Below, 10 crystals of space group P1 that contain selenium are listed together with their formation energy, lattice parameter a and lattice parameter b, which were obtained from HSE06 calculations in VASP 6.6.1. Unlike the other columns, the mean atomic mass follows directly from the formula. Some of these crystals exist only on paper, and calculations of this kind do not show whether all of them can be made.

```
crystal        formation energy (eV/atom)   a (Å)  mean atomic mass (u)  b (Å)
Ga2TeSe2                          -0.6010  6.9059                    85  6.941
ZnCuAgSnSe4                       -0.5030  7.0857                    84  7.100
HfTi3Se8                          -1.1014  6.1957                    79  6.225
BeCu2GeTe3Se                      -0.3290  5.8298                    84  5.864
Al3GaTe2Se2S2                     -0.8644  7.2054                    63  7.215
Ga4Te5Se                          -0.4651  7.1891                   100  7.222
Pt8SeS7                           -0.5695  6.4462                   117  6.483
BeCu2GeTeSe3                      -0.4433  5.6172                    72  5.669
Al2TeSe2                          -0.8387  6.9056                    68  6.931
Hf3TiSe8                          -1.2530  6.2868                   101  6.367
```

A tendency is seen for the lattice parameter b to rise with the lattice parameter a: a larger lattice parameter a mostly goes with a larger lattice parameter b. An exception is found in Al3GaTe2Se2S2 and Ga4Te5Se: the lattice parameter a of Al3GaTe2Se2S2 is larger (7.2054 Å against 7.1891 Å), yet its lattice parameter b is smaller (7.215 Å against 7.222 Å). A mean lattice parameter b of 7.126 Å is found for the 3 crystals that contain gallium, compared with 6.377 Å for the rest. For Ga4Te5Se a lattice parameter b of 7.222 Å was obtained, the largest in the set, and for BeCu2GeTeSe3 one of 5.669 Å, the smallest.